Here we look at 12 crystals of three elements. For each one, PET-MAD-S 1.6+D3(BJ) calculations in UPET gave the formation energy, density and volume per atom shown in the table.

```
crystal           structure  formation energy (eV/atom)  density (g/cm³)  volume per atom (Å³)
TaRuBi         half-Heusler                      −0.108            13.58                 20.02
ZnPbTe2               P-6m2                      −0.264             5.72                 38.32
GaInN2                 P3m1                      −0.365             6.62                 13.32
BiSbSe3                  Cm                      −0.368             6.76                 27.90
AlGa2As3               P3m1                      −0.494             4.81                 22.49
AlAgSe2               I-42d                      −0.720             5.03                 24.14
Mg3Cd5Te8              Amm2                      −0.743             5.07                 33.93
RbBS3                P2_1/c                      −0.950             2.82                 22.67
HfTiBr8                  P2                      −1.683             4.66                 30.86
YScN2                P4/nmm                      −2.130             5.18                 12.97
LaBrCl2                  Pm                      −2.759             4.34                 27.71
CsCdF3     cubic perovskite                      −2.774             5.67                 17.70
```

Among these crystals, YScN2 has the smallest volume per atom (12.97 Å³) and ZnPbTe2 the largest (38.32 Å³). The volume per atom does not follow the density in any clear way here. To find a density, divide the mean atomic mass in u by the volume per atom in Å³, then multiply by 1.6605. The result is in g/cm³.